**Work function and mean nearest-neighbour distance of films that contain lanthanum**

Below you'll find work function and mean nearest-neighbour distance of 8 films that contain lanthanum, as calculated with PBE in Quantum ESPRESSO.

```
crystal          crystal structure                    film  work function (eV)  mean nearest-neighbour distance (Å)
LaNi2P2(100)                I4/mmm                   8.0 Å               3.881                               2.3665
LaRu2P2(101)                I4/mmm                   3.8 Å               4.368                               2.4307
LaPd2Si2(100)               I4/mmm                   8.6 Å               3.938                               2.5788
La2AlPtSi2(100)               Imm2                   6.4 Å               3.702                               2.6985
LaGa2(10-11)                     –  9 Å, Ga at the surface               3.741                               2.7507
LaAl4(100)                  I4/mmm                   8.7 Å               3.822                               2.7776
LaY3P4(100)                 I4/mmm                  14.4 Å               3.831                               2.8280
La9Mg2In(111)                    –  9 Å, Mg at the surface               2.997                               3.4645
```

For LaNi2P2(100) the mean nearest-neighbour distance is 2.3665 Å, the smallest in the set, whereas La9Mg2In(111) reaches 3.4645 Å, the largest. Mostly, the crystals with a larger mean nearest-neighbour distance show a smaller work function. Against the tendency, LaY3P4(100) and La2AlPtSi2(100) stand the other way round in work function: LaY3P4(100) has the larger mean nearest-neighbour distance (2.8280 Å vs. 2.6985 Å), but a work function of 3.831 eV, which is larger than 3.702 eV.